For 12 crystals of two elements, UPET 0.3.1 calculations at the PET-MAD-S 1.6 level give the mean nearest-neighbour distances shown below. The mean atomic mass is derived from the formula alone.

| crystal | structure | mean atomic mass (u) | mean nearest-neighbour distance (Å) |
|---|---|---|---|
| Pt2Ge | P6_3/mmc | 154.3 | 2.6090 |
| InBr | CsCl type | 97.4 | 3.4446 |
| Cu3Pt | Pmmm | 96.4 | 2.5430 |
| Al4Ni3 | R-3m | 40.6 | 2.4244 |
| SrS2 | I4/mmm | 50.6 | 2.4515 |
| ZrCu | Cmcm | 77.4 | 2.6512 |
| Cu5Pd | C2/m | 70.7 | 2.5277 |
| HfO2 | fluorite | 70.2 | 2.1882 |
| SiO2 | Cc | 20.0 | 1.6089 |
| W5Ge3 | P6_3/mcm | 142.1 | 2.5668 |
| RuGe2 | Cmce | 82.1 | 2.4990 |
| Ga2Te5 | I4/m | 111.1 | 2.7094 |

The mean atomic mass is mostly higher where the mean nearest-neighbour distance is larger. Compare InBr with Pt2Ge. With 3.4446 Å, InBr has the larger mean nearest-neighbour distance (against 2.6090 Å), yet its mean atomic mass of 97.4 u is lower than the 154.3 u of Pt2Ge. Cu5Pd and W5Ge3 have nearly the same mean nearest-neighbour distance (2.5277 Å and 2.5668 Å) but clearly different mean atomic masses (70.7 u and 142.1 u). The mean nearest-neighbour distance is largest for InBr, at 3.4446 Å, and smallest for SiO2, at 1.6089 Å.